Mean nearest-neighbour distance and band gap of single layers

The table below lists mean nearest-neighbour distance and band gap for 15 single layers, all calculated with revPBE in SIESTA 5.4.2.

| crystal | mean nearest-neighbour distance (Å) | band gap (eV) |
|---|---|---|
| V2Sn3O8 | 1.85 | 2.450 |
| ZnO | 2.03 | 1.167 |
| PbO | 2.40 | 2.430 |
| Ge3AsP2 | 2.43 | 1.584 |
| WMoS4 | 2.43 | 1.605 |
| CoCl2 | 2.48 | 0.375 |
| InAsS4 | 2.50 | 0.000 |
| GeAs | 2.53 | 1.446 |
| MoSe2 | 2.58 | 1.362 |
| ZrSnS4 | 2.60 | 0.265 |
| TiSe2 | 2.60 | 0.000 |
| CoTe2 | 2.60 | 0.000 |
| ZrSnSe4 | 2.75 | 0.000 |
| MoTe2 | 2.77 | 0.972 |
| ZrSnTe4 | 2.96 | 0.000 |

The mean nearest-neighbour distance and the band gap mostly move in opposite directions in this table. MoTe2 runs against this tendency: its mean nearest-neighbour distance of 2.77 Å is larger than that of InAsS4 (2.50 Å), yet its band gap, 0.972 eV, is larger than the 0.000 eV of InAsS4. Between V2Sn3O8, at 1.85 Å, and ZrSnTe4, at 2.96 Å, lie all other mean nearest-neighbour distances of the table.